For 9 crystals of three elements I have computed the elastic constant C13, transverse speed of sound and elastic constant C12 with MACE-MPA-0, using MACE 0.3.16. The results are collected in the table below. I have included the mean atomic mass for reference. It is taken from the formula, not computed.

```
crystal,C13 (GPa),transverse speed of sound (km/s),C12 (GPa),mean atomic mass (u)
Si3Ge5C2 (R3m),46.42,2.75,58.86,47
CaCdO2 (P4/mmm),65.95,3.18,66.62,46
LiInS (P4/mmm),3.54,1.57,18.83,51
LaAl3Ag2 (P6/mmm),57.27,2.70,54.32,73
AlNO4 (I-4),55.75,3.54,12.77,17
MgZn5Se6 (P3m1),32.04,2.26,43.02,69
Ta2NbN3 (P-6),266.44,2.86,319.51,83
WSiGe (P3_212),180.33,3.50,140.52,95
Al2CuRu (P4/mmm),101.96,3.64,107.31,55
```

On the whole, crystals with a higher transverse speed of sound also have a higher elastic constant C13, although the rule is not without exceptions. A counterexample: AlNO4 (transverse speed of sound 3.54 km/s, elastic constant C13 55.75 GPa) and Ta2NbN3 (transverse speed of sound 2.86 km/s, elastic constant C13 266.44 GPa). The transverse speed of sound of AlNO4 is higher, yet its elastic constant C13 is lower. Averaged over the 3 crystals that contain aluminium, the transverse speed of sound is 3.29 km/s. For the remaining crystals the mean is 2.69 km/s. The highest transverse speed of sound in the table belongs to Al2CuRu and the lowest to LiInS.